Using VASP with PBE, we calculated the volume per atom and density of 16 crystals of space group P4/mmm. Here are the numbers. The mean atomic mass column is derived from the formula alone and is not part of the computed results.

\begin{tabular}{lrrr}
\hline
crystal & volume per atom (Å³) & mean atomic mass (u) & density (g/cm³) \\
\hline
BaZrO3 & 29.07 & 55 & 3.2 \\
Al5Cu & 15.53 & 33 & 3.5 \\
NbBr3 & 35.64 & 83 & 3.9 \\
MgBeTe3 & 24.00 & 83 & 5.8 \\
CuH2 & 9.56 & 22 & 3.8 \\
Al4O & 16.93 & 25 & 2.4 \\
Hf2Sb & 25.43 & 160 & 10.4 \\
HgSbH4 & 18.34 & 54 & 4.9 \\
Na3Sc & 31.29 & 28 & 1.5 \\
Ca3Sn3N2 & 22.34 & 63 & 4.7 \\
ZrS2 & 26.77 & 52 & 3.2 \\
MgTeF6 & 10.70 & 33 & 5.2 \\
PtC3 & 9.59 & 58 & 10.0 \\
Zn2Pb3 & 42.75 & 150 & 5.8 \\
Tm2I3 & 57.22 & 144 & 4.2 \\
NdBi2S3 & 23.44 & 110 & 7.8 \\
\hline
\end{tabular}

As a rule of thumb for this table, the higher the mean atomic mass, the higher the density, although the trend is not strict. One exception is Tm2I3 compared with PtC3: Tm2I3 has the higher mean atomic mass of the two (144 u against 58 u), yet its density is lower (4.2 g/cm³ against 10.0 g/cm³).

Tm2I3 has the heavier atoms but still the lower density, since they are spread over 57.22 Å³ per atom, compared with 9.59 Å³ in PtC3. NbBr3 is another exception: its mean atomic mass is higher than that of MgTeF6 (83 u against 33 u), yet its density is lower (3.9 g/cm³ against 5.2 g/cm³). Although the atoms in NbBr3 are heavier than those in MgTeF6, NbBr3 is less dense, because each atom occupies more volume: 35.64 Å³ compared with 10.70 Å³.